Calculated Fermi velocities for crystals of three elements

For 7 crystals of three elements, Fermi velocities were computed with WC, using Quantum ESPRESSO 7.5, and are collected below. Before these calculations, all crystal structures had been relaxed with PBE. The mean atomic mass follows from the formula alone and is not an output of the runs.

| crystal | mean Fermi velocity (×10⁵ m/s) | mean atomic mass (u) |
|---|---|---|
| AuBiO2 (P4mm) | 2.3 | 109.5 |
| TaNbP2 (P3m1) | 2.0 | 84.0 |
| AuAsO2 (P4mm) | 2.9 | 76.0 |
| TiTaSi2 (R-3m) | 3.9 | 71.2 |
| In2CO (R3m) | 3.8 | 64.4 |
| HfTiN2 (P-3m1) | 4.1 | 63.6 |
| CrMoC (P3m1) | 4.2 | 53.3 |

On the whole, mean atomic mass and Fermi velocity move in opposite directions. Where the mean atomic mass is higher, the Fermi velocity is mostly lower. An exception is AuBiO2 against TaNbP2. Its mean atomic mass is higher (109.5 u against 84.0 u), yet its Fermi velocity is higher (2.3 ×10⁵ m/s against 2.0 ×10⁵ m/s). Looking down the Fermi velocity column, the values run from 2.0 ×10⁵ m/s for TaNbP2 to 4.2 ×10⁵ m/s for CrMoC.